Listed here are 8 crystals that contain fluorine with their formation energy and band gap. The values were calculated with PBE+D3(BJ), using ABINIT. The mean atomic mass requires no calculation beyond the formula itself. Band gaps calculated with PBE+D3(BJ) are usually smaller than measured ones.

| crystal | formation energy (eV/atom) | mean atomic mass (u) | band gap (eV) |
|---|---|---|---|
| HgIF (P-4m2) | -0.932 | 115 | 0.6 |
| AgF2 (P2_1/c) | -1.086 | 49 | 0.0 |
| GaH4NF4 (I4/mcm) | -1.649 | 16 | 5.3 |
| Cs2PbF6 (Fm-3m) | -2.441 | 65 | 3.7 |
| RbF (zinc blende) | -2.623 | 52 | 4.7 |
| RbF (CsCl type) | -2.659 | 52 | 6.1 |
| Cs2SiF6 (Fm-3m) | -3.205 | 45 | 7.0 |
| MgF2 (rutile) | -3.555 | 21 | 6.9 |

In this table the largest band gap belongs to Cs2SiF6 (7.0 eV) and the smallest to AgF2 (0.0 eV). There is a general tendency for the formation energy to be lower in crystals with a larger band gap. One exception is HgIF: its band gap of 0.6 eV is larger than the 0.0 eV of AgF2, but its formation energy, -0.932 eV/atom, is higher than that of AgF2, -1.086 eV/atom.